Calculated effective electron mass and band gap of crystals that contain zirconium

The table lists the effective electron mass and band gap of 10 crystals that contain zirconium, calculated with revPBE in SIESTA. The geometries used here were relaxed with PBE in a separate step. The mean atomic mass is not a calculated result. It follows from the formula.

| crystal | electron mass (mₑ) | mean atomic mass (u) | band gap (eV) |
|---|---|---|---|
| SrCaZr2O6 (P4/mmm) | 0.52 | 40.61 | 3.267 |
| Zr3HfO8 (P1) | 1.61 | 48.35 | 3.657 |
| LiZr2BiO6 (P4/mmm) | 0.47 | 49.44 | 1.881 |
| Ba2ZrTiO6 (P4/mmm) | 0.63 | 50.97 | 2.191 |
| La2Zr2O7 (Fd-3m) | 1.08 | 52.02 | 4.038 |
| ZrHfSn2O8 (I-4) | 0.43 | 52.93 | 3.001 |
| ZrHfO4 (P2_1) | 1.52 | 55.62 | 3.690 |
| ZrHf2SnO8 (I-42m) | 0.93 | 57.91 | 3.617 |
| Zr2PtSnS8 (C2/c) | 0.70 | 62.73 | 0.691 |
| ZrHf3O8 (P-1) | 0.95 | 62.89 | 4.407 |

Of all entries, Zr3HfO8 reaches the largest effective electron mass with 1.61 mₑ, while ZrHfSn2O8 stays at 0.43 mₑ, the smallest value listed. The effective electron mass mostly follows the band gap. A crystal whose band gap is larger usually also has a larger effective electron mass. Compare ZrHfSn2O8 and Zr2PtSnS8: the band gap of ZrHfSn2O8 is larger (3.001 eV against 0.691 eV), while its effective electron mass of 0.43 mₑ is smaller than the 0.70 mₑ of Zr2PtSnS8.